# Sheets that contain sulfur, calculated mean nearest-neighbour distance, electron affinity and ionisation energy

Below are mean nearest-neighbour distance, electron affinity and ionisation energy of 13 sheets that contain sulfur. All values were calculated in CP2K with PBE.

\begin{tabular}{lrrr}
\hline
crystal & mean nearest-neighbour distance (Å) & electron affinity (eV) & ionisation energy (eV) \\
\hline
CrAsS4 & 2.2478 & 5.84 & 5.97 \\
TiS3 & 2.2591 & 5.18 & 5.48 \\
VS2 & 2.3712 & 5.95 & 6.06 \\
NbReW2S8 & 2.4101 & 4.18 & 5.71 \\
VSeS & 2.4154 & 5.62 & 5.85 \\
Ti2SeS3 & 2.4383 & 5.92 & 6.40 \\
TiPt2TeSe4S & 2.5052 & 4.61 & 4.72 \\
TiSn2S6 & 2.5147 & 6.57 & 6.96 \\
TaSeSI2 & 2.5745 & 3.72 & 5.04 \\
Hf3TeS5 & 2.5792 & 4.96 & 6.13 \\
Hf6Te5SeS6 & 2.6403 & 4.94 & 5.44 \\
Y2Te2S & 2.9624 & 5.04 & 5.74 \\
BiSb3Te4S2 & 2.9747 & 4.44 & 5.21 \\
\hline
\end{tabular}

The highest ionisation energy belongs to TiSn2S6, at 6.96 eV. The lowest ionisation energy belongs to TiPt2TeSe4S, at 4.72 eV. A higher ionisation energy tends to go with a larger electron affinity, with some exceptions. Compared with VSeS, Hf3TeS5 has the higher ionisation energy (6.13 eV against 5.85 eV), yet its electron affinity of 4.96 eV is smaller than the 5.62 eV of VSeS. Likewise, NbReW2S8 has a higher ionisation energy than TiPt2TeSe4S (5.71 eV against 4.72 eV), and its electron affinity (4.18 eV) is nonetheless smaller than that of TiPt2TeSe4S (4.61 eV).